Films that contain silicon: mean nearest-neighbour distance and minimum direct gap

For 11 films that contain silicon, mean nearest-neighbour distance and minimum direct gap were calculated with PBEsol using Quantum ESPRESSO. The results are listed below.

```
crystal,crystal structure,film,mean nearest-neighbour distance (Å),minimum direct gap (eV)
SiO2(110),–,"11 Å, O at the surface",1.5965,3.793
Si5Se2O8(001),–,"9 Å, Se at the surface",1.6810,2.430
ZnSiS3(010),Cc,5.6 Å,2.0978,1.693
Li2CdSiO4(100),C2/m,4.8 Å,1.8741,2.200
Si4Ge2SnC3(100),I-4m2,3.5 Å,1.9469,0.169
TiPdSi2(010),Pmc2_1,4.8 Å,2.4118,0.216
CdSiN2(11-20),R3m,4.7 Å,1.8057,0.949
Y2Si2O7(010),P2_1/c,16.2 Å,1.7384,4.240
ZrSiO4(100),I-4m2,5.6 Å,1.7652,3.306
CaMgSi(001),Pnma,4.1 Å,2.7105,0.482
TiSiC2(11-20),P6_3mc,8.1 Å,1.8794,0.620
```

In most pairs of crystals, the one with the larger minimum direct gap has the smaller mean nearest-neighbour distance. An exception: ZnSiS3(010) has a minimum direct gap of 1.693 eV against 0.620 eV for TiSiC2(11-20), so the larger value, but a mean nearest-neighbour distance of 2.0978 Å against 1.8794 Å, which is larger.

Mean minimum direct gap is 3.194 eV for the 5 crystals that contain oxygen and 0.688 eV for the rest. At the top of the minimum direct gap range is Y2Si2O7(010) with 4.240 eV. At the bottom is Si4Ge2SnC3(100) with 0.169 eV.